Calculated density of states near the Fermi level and mean nearest-neighbour distance for single layers that contain tellurium

Below, the density of states near the Fermi level and mean nearest-neighbour distance are listed for 11 single layers that contain tellurium. These values were obtained from calculations with PBEsol in VASP 6.6.1.

| crystal | DOS within 0.2 eV of the Fermi level (states/eV per atom) | mean nearest-neighbour distance (Å) |
|---|---|---|
| Ga3Au3Te2Se4 | 0.252 | 2.461 |
| TaMoTe2S2 | 0.634 | 2.515 |
| Re2Te3S | 0.232 | 2.521 |
| PtMoTe2Se2 | 0.650 | 2.549 |
| NbW3Te2Se6 | 0.517 | 2.564 |
| TiMoTe2Se2 | 0.562 | 2.580 |
| TiSnTeSe3 | 0.290 | 2.610 |
| Ga2Te2S | 0.364 | 2.613 |
| TaMoTe3Se | 0.813 | 2.646 |
| WMoTe4 | 0.188 | 2.708 |
| GeSn2Te4Se2 | 0.387 | 2.752 |

In this table, the mean nearest-neighbour distance does not follow the density of states near the Fermi level in any clear way. For the 5 crystals that contain molybdenum, the mean density of states near the Fermi level is 0.569 states/eV per atom. For the remaining ones, it is 0.340 states/eV per atom.